# Crystals of two elements: effective hole mass and effective electron mass

The table lists the effective hole mass and effective electron mass of 10 crystals of two elements, as calculated with LDA in FLEUR MaX-R8.1. All structures had been relaxed beforehand, with r2SCAN+rVV10.

\begin{tabular}{lrrr}
\hline
crystal & structure & hole mass (mₑ) & electron mass (mₑ) \\
\hline
ZrS2 & P6\_3mc & 0.773 & 0.674 \\
MoS2 & P6\_3/mmc & 0.759 & 0.619 \\
MoSe2 & P6\_3/mmc & 0.969 & 0.576 \\
MoTe2 & P6\_3/mmc & 1.478 & 0.513 \\
BN & R3m & 0.890 & 0.499 \\
WSe2 & P6\_3/mmc & 0.892 & 0.491 \\
CsF & rock salt & 1.747 & 0.393 \\
PtS2 & P6\_3mc & 2.862 & 0.287 \\
TlF & rock salt & 0.428 & 0.257 \\
InF & rock salt & 0.198 & 0.153 \\
\hline
\end{tabular}

Among the listed crystals, the effective electron mass is largest for ZrS2, at 0.674 mₑ, and smallest for InF, at 0.153 mₑ. In this table, effective electron mass and effective hole mass do not appear to be related in any clear way. A steady fall in effective electron mass is seen down the group: MoS2 0.619 mₑ, MoSe2 0.576 mₑ, MoTe2 0.513 mₑ. Among the listed crystals, 3 contain fluorine. Their mean effective electron mass is 0.268 mₑ, against 0.523 mₑ for the others.